Calculated maximum gap near the Fermi level and maximum atomic spin moment of point defects in crystals that contain nitrogen

Here 6 point defects in crystals that contain nitrogen are compared by their maximum gap near the Fermi level and maximum atomic spin moment, each value calculated with revPBE as implemented in SIESTA. All geometries come from an earlier relaxation with PBE.

| crystal | crystal structure | defect | max. gap near the Fermi level (eV) | max. spin moment of an atom (μB) |
|---|---|---|---|---|
| YAl2GaN4 | P3m1 | N vacancy (next to 1 Al), cell of 31 atoms | 0.9 | 0.20 |
| Si3Ge3N8 | P-6 | C-doped, cell of 42 atoms | 2.0 | 0.73 |
| AlN | P6_3/mmc | N interstitial, cell of 49 atoms | 2.6 | 0.31 |
| Si3N4 | P31c | S-doped, cell of 28 atoms | 3.2 | 0.17 |
| Ga2InN3 | P6_3mc | Fe-doped, cell of 36 atoms | 0.5 | 3.90 |
| Al2GaN3 | Immm | N vacancy (site 2 of 2), cell of 29 atoms | 2.1 | 0.17 |

Reading down the column, S-doped Si3N4 has the largest maximum gap near the Fermi level, 3.2 eV, and Fe-doped Ga2InN3 the smallest, 0.5 eV. Next, set maximum atomic spin moment against maximum gap near the Fermi level. On the whole, the crystals with a larger maximum atomic spin moment are those with a smaller maximum gap near the Fermi level. Against the tendency, C-doped Si3Ge3N8 combines a larger maximum atomic spin moment than the N vacancy in YAl2GaN4 (0.73 μB against 0.20 μB) with a maximum gap near the Fermi level that is larger (2.0 eV against 0.9 eV). Averaged over the 3 crystals that contain gallium, the maximum gap near the Fermi level comes to 1.2 eV, compared with 2.6 eV for the rest.